# The density, minimum direct gap and transverse speed of sound of crystals of two elements from calculation

I ran r2SCAN calculations in VASP for 13 crystals of two elements, and the table gives their density, minimum direct gap and transverse speed of sound.

```
crystal               density (g/cm³)  minimum direct gap (eV)  transverse speed of sound (km/s)
CsCl (CsCl type)                 3.93                    5.910                               1.7
KCl (rock salt)                  1.99                    5.836                               2.3
CsCl (rock salt)                 3.25                    5.491                               1.4
CsBr (CsCl type)                 4.37                    5.175                               1.5
CsI (CsCl type)                  4.39                    4.579                               1.3
MgS (R3m)                        2.07                    4.159                               3.2
CaS (rock salt)                  2.59                    3.647                               4.1
AgCl (rock salt)                 5.59                    3.523                               1.2
Mg2C (antifluorite)              2.54                    1.982                               5.9
RbAu (CsCl type)                 6.81                    1.927                               1.2
FeF2 (P4_2/mnm)                  4.33                    1.223                               2.8
SiGe (I2_12_12_1)                3.92                    0.902                               4.0
Ba2Si (antifluorite)             3.88                    0.182                               1.8
```

Along CsCl (CsCl type) 1.7 km/s, CsBr 1.5 km/s, CsI 1.3 km/s, where one element moves down its group, the transverse speed of sound falls step by step. Where the density is higher, the transverse speed of sound is mostly lower. An exception to this is FeF2. Its density (4.33 g/cm³) is higher than that of CsCl (rock salt) (3.25 g/cm³), yet its transverse speed of sound (2.8 km/s) is higher than the 1.4 km/s of CsCl (rock salt). Comparing CaS with KCl gives another exception, since for CaS a higher density (2.59 g/cm³ against 1.99 g/cm³) comes together with a transverse speed of sound that is higher (4.1 km/s against 2.3 km/s). CsCl (CsCl type) and SiGe have nearly the same density (3.93 g/cm³ and 3.92 g/cm³) but clearly different values of the transverse speed of sound (1.7 km/s and 4.0 km/s). The mean transverse speed of sound is 1.5 km/s for the 4 crystals that contain caesium and 2.9 km/s for all other crystals in the table.